Calculations with PBE, performed in Quantum ESPRESSO 7.5, provide the density of states near the Fermi level and Fermi velocity of the 12 crystals of space group I4/mmm gathered in the following table. Structural relaxation had been carried out beforehand with PBEsol, and these structures were used without change. The mean atomic mass simply reflects the formula of each crystal and is not a calculated result.

```
crystal  DOS within 0.2 eV of the Fermi level (states/eV per atom)  mean atomic mass (u)  mean Fermi velocity (×10⁵ m/s)
Zn2Au                                                        0.259                109.24                            12.0
CuGe2                                                        0.402                 69.60                             9.6
NbW2                                                         0.392                153.53                             8.4
ScAu2                                                        0.355                146.30                             5.7
ZnRe2                                                        0.379                145.93                             5.2
ScAg2                                                        0.394                 86.90                             5.2
ScCu2                                                        0.382                 57.35                             5.0
Re2Pb                                                        0.690                193.21                             4.5
RuGe2                                                        0.912                 82.11                             3.8
Co3Cu                                                        1.219                 60.09                             2.6
FeNi3                                                        0.972                 57.98                             2.5
NiW2                                                         1.336                142.12                             2.1
```

Crystals with a higher Fermi velocity tend to have a lower density of states near the Fermi level. Not every pair follows this pattern. Although CuGe2 has a higher Fermi velocity than ZnRe2, 9.6 ×10⁵ m/s versus 5.2 ×10⁵ m/s, its density of states near the Fermi level of 0.402 states/eV per atom is higher than that of ZnRe2, which is 0.379 states/eV per atom. The series ScCu2 5.0 ×10⁵ m/s, ScAg2 5.2 ×10⁵ m/s, ScAu2 5.7 ×10⁵ m/s shows the Fermi velocity rising at every step as one element descends its group.